# The formation energy, band gap and mean nearest-neighbour distance of crystals that contain oxygen, calculated

Listed below are 19 crystals that contain oxygen with their formation energy, band gap and mean nearest-neighbour distance. All values were calculated with LDA, using SIESTA 5.4.2.

```
crystal,formation energy (eV/atom),band gap (eV),mean nearest-neighbour distance (Å)
Ba2ZrHfO6 (P4/mmm),-3.85,3.199,2.23
TiSiO4 (I4_1md),-3.35,1.426,1.78
Sr2ZrSnO6 (I4/m),-3.31,4.012,2.16
NaYO2 (P6_3/mmc),-3.00,1.983,2.14
Sr2NbRuO6 (P4/mcc),-2.94,0.000,2.09
Mg5ZnO6 (P-6m2),-2.91,2.719,2.01
LiNbO3 (Amm2),-2.86,2.179,1.88
BaTiSnPbO6 (F-43m),-2.76,2.964,2.13
Mg3ZnO4 (P-6m2),-2.72,2.517,1.99
Ba3CaRu2O9 (P-3m1),-2.59,0.000,2.12
TiGeO4 (P-4m2),-2.57,1.761,1.86
BaCdW2O8 (I-4),-2.57,2.656,1.91
TaIrO4 (P2_1/c),-2.29,0.180,2.00
TiSnPb2O6 (Fm-3m),-2.28,2.573,2.12
HfZnGeSnO6 (R3),-2.28,1.853,2.04
SnSiO4 (P321),-2.21,2.054,1.75
MoPbO4 (I4_1/a),-2.14,2.268,1.91
SrSbNO2 (I4/mcm),-1.74,0.000,2.14
InAg5BiO6 (P312),-0.82,0.000,2.12
```

No clear pattern links the mean nearest-neighbour distance to the formation energy among these crystals. TiSiO4 (-3.35 eV/atom) and Sr2ZrSnO6 (-3.31 eV/atom) are close in formation energy, yet their mean nearest-neighbour distance values, 1.78 Å and 2.16 Å, differ clearly. The smallest mean nearest-neighbour distance is that of SnSiO4, 1.75 Å. The largest is that of Ba2ZrHfO6, 2.23 Å. With LDA, calculated band gaps tend to come out smaller than the measured values.